For 9 films that contain sodium we computed the mean nearest-neighbour distance and surface energy at the PET-OMAD-S level in UPET. The results are given in the following table.

| crystal | crystal structure | film | mean nearest-neighbour distance (Å) | surface energy (J/m²) |
|---|---|---|---|---|
| Na2BrCl(110) | P4/mmm | 11.5 Å | 2.8344 | 0.14 |
| Na2Ag3Cl5(010) | C2/m | 3.9 Å | 2.4794 | 0.21 |
| K2Na3Cl5(100) | I4/mmm | 4.2 Å | 2.7412 | 0.23 |
| NaCd(010) | Pmmn | 13.1 Å | 3.0368 | 0.31 |
| NaBi(110) | P4/mmm | 12.2 Å | 3.3144 | 0.35 |
| Na3Bi(110) | Fm-3m | 13.4 Å | 3.2020 | 0.35 |
| Na2Se(110) | antifluorite | 9.7 Å | 2.8679 | 0.37 |
| Na3LiS4(11-20) | P-6m2 | 10.8 Å | 2.4193 | 0.37 |
| NaZnSb(100) | P4/nmm | 11.2 Å | 2.8201 | 0.42 |

Comparing the surface energy with the mean nearest-neighbour distance across the table shows no clear pattern.